Computed work function and density of states near the Fermi level for films that contain nickel

Each row is one of 12 films that contain nickel, with its work function and density of states near the Fermi level as calculated with PBEsol in CP2K. Before any of these calculations, the crystal structures had been relaxed with r2SCAN, which is another method.

```
crystal	crystal structure	film	work function (eV)	DOS within 0.2 eV of the Fermi level (states/eV per atom)
La2InNi2(100)	P4/mbm	3.8 Å	2.4	0.74
Mg4Ni3(001)	C2/m	16.0 Å	4.0	0.65
LuNi2B2C(100)	I4/mmm	5.1 Å	4.2	0.54
NiPdGe2(010)	Pmc2_1	6.0 Å	4.3	0.58
NbAl5Ni2(100)	I4/mmm	7.9 Å	4.4	0.36
GaNiPdAs(100)	Pmn2_1	5.2 Å	4.5	0.60
NiRuSiGe(001)	P2_1	4.6 Å	4.7	0.43
CoNiSi4(100)	Pmmn	3.8 Å	4.7	0.44
NbNi4P2(001)	P4_2/mnm	8.8 Å	4.8	0.79
Al3Ni2Ru(100)	Cmmm	6.1 Å	4.9	0.62
NiAs(10-10)	NiAs type	9.4 Å	4.9	0.71
NiPdSi2(110)	Pmm2	4.6 Å	5.0	0.28
```

If we look down the work function column, NiPdSi2(110) has the largest work function, 5.0 eV, while La2InNi2(100) has the smallest work function, 2.4 eV. Knowing the work function of one of these crystals wouldn't let us guess its density of states near the Fermi level with any confidence.